Density and c/a ratio across crystals that contain barium

We calculated the density and c/a ratio of 6 crystals that contain barium. The method was r2SCAN, and the runs were done in the unnamed plane-wave code. The mean atomic mass needs no calculation of this kind. You can read it off the formula.

```
crystal             mean atomic mass (u)  density (g/cm³)   c/a
BaTiO3 (P4mm)                       46.6             5.97  1.03
Ba2ScCuO4 (P4/mmm)                  55.9             5.47  1.93
BaAlGeH (P3m1)                      59.5             4.59  1.21
Ba3P2 (P-3m1)                       94.8             4.39  1.27
BaHCl (P4/nmm)                      57.9             4.12  1.65
Ba2MgH6 (P-3m1)                     33.9             3.99  0.79
```

Put the density next to the c/a ratio. No clear pattern shows up in this set.